**Calculated maximum atomic spin moment and band gap: crystals of space group Pmm2**

What the table holds is the maximum atomic spin moment and band gap of 6 crystals of space group Pmm2, and every value comes from an HSEsol calculation run in VASP. Before any of these calculations, the crystal structures had been relaxed with rev-vdW-DF2, which is another method.

```
crystal     max. spin moment of an atom (μB)  band gap (eV)
CrGaS2Cl2                               3.05           1.36
Cr4Se3Cl4O                              3.20           0.00
CrGaS2Br2                               3.08           1.49
Cr4S3Cl4O                               3.11           1.39
CrGaS2I2                                3.12           1.28
Cr4Te3Cl4O                              3.60           0.00
```

On the whole, band gap and maximum atomic spin moment pull in opposite directions, in the sense that crystals whose band gap is larger mostly have a smaller maximum atomic spin moment. Take CrGaS2Br2 and CrGaS2Cl2, though. The band gap of CrGaS2Br2 is larger, 1.49 eV to 1.36 eV, but its maximum atomic spin moment, at 3.08 μB, is larger than the 3.05 μB of CrGaS2Cl2. On average, the 3 crystals that contain oxygen come to a maximum atomic spin moment of 3.30 μB, while the remaining crystals average 3.08 μB. Nothing in the table has a maximum atomic spin moment above that of Cr4Te3Cl4O, 3.60 μB, or below that of CrGaS2Cl2, 3.05 μB. Here is a group trend. Moving one element down its column of the periodic table, the maximum atomic spin moment grows each time: CrGaS2Cl2 3.05 μB, CrGaS2Br2 3.08 μB, CrGaS2I2 3.12 μB.